Computed distance to the site's neighbours, change in volume per atom and maximum gap near the Fermi level for point defects in crystals that contain arsenic

I computed the distance to the site's neighbours, change in volume per atom and maximum gap near the Fermi level for 7 point defects in crystals that contain arsenic with PBEsol, using VASP 6.6.1, and collect the results in the following table.

```
crystal     crystal structure                      defect  mean distance to neighbours (Å)  change in volume (%)  max. gap near the Fermi level (eV)
Na3AsSe3                P2_13  Si-doped, cell of 28 atoms                           2.2922                 0.250                                 0.6
AlIn3AsP3                P3m1                    8.33% Si                           2.5036                 0.439                                 0.5
Al7Sb3As4                 R3m  Ga-doped, cell of 42 atoms                           2.5058                -0.016                                 0.4
Al6InAs2P5               Imm2                      10% Ge                           2.4609                 1.123                                 0.9
In3AsP2                  P3m1                    8.33% Zn                           2.4123                -2.312                                 0.3
Ga2InAsP2                Imm2  Se-doped, cell of 30 atoms                           2.6149                 1.067                                 0.6
AlGa2Sb2As               Imm2  Si-doped, cell of 30 atoms                           2.5467                 0.217                                 0.3
```

In most cases, the crystal with the larger maximum gap near the Fermi level also has the larger change in volume per atom. Not every pair follows this. For Si-doped Na3AsSe3 the maximum gap near the Fermi level is 0.6 eV and for AlIn3AsP3 with 8.33% Si it is 0.5 eV, so Si-doped Na3AsSe3 has the larger maximum gap near the Fermi level, yet the change in volume per atom of Si-doped Na3AsSe3, 0.250 %, is smaller than that of AlIn3AsP3 with 8.33% Si, 0.439 %.